**Crystals that contain phosphorus compared by minimum direct gap and effective hole mass**

Below are minimum direct gap and effective hole mass of 7 crystals that contain phosphorus. None of the values is measured. They were computed in GPAW with GLLB-SC. All crystal structures come from an earlier relaxation with rev-vdW-DF2.

| crystal | structure | minimum direct gap (eV) | hole mass (mₑ) |
|---|---|---|---|
| HgPI2N | Amm2 | 1.98 | 0.757 |
| B6PN5 | R32 | 3.47 | 0.561 |
| Ga2PCl | P-6m2 | 2.07 | 2.057 |
| Al2B3PN4 | Cm | 1.62 | 0.416 |
| B2PN | P-6m2 | 0.71 | 0.114 |
| GaB3P2N2 | P3m1 | 0.33 | 0.120 |
| GeSnPI | Pmn2_1 | 1.64 | 0.682 |

- The effective hole mass spans from 0.114 mₑ for B2PN to 2.057 mₑ for Ga2PCl.
- The effective hole mass and the minimum direct gap tend to rise together. Crystals with a larger effective hole mass mostly have a larger minimum direct gap.
- Not every pair fits. For HgPI2N, the effective hole mass is 0.757 mₑ, larger than the 0.561 mₑ of B6PN5. Its minimum direct gap of 1.98 eV is smaller than the 3.47 eV of B6PN5.
- Split the table by whether the crystals contain boron. The 4 that do average 0.303 mₑ in effective hole mass. The rest average 1.165 mₑ.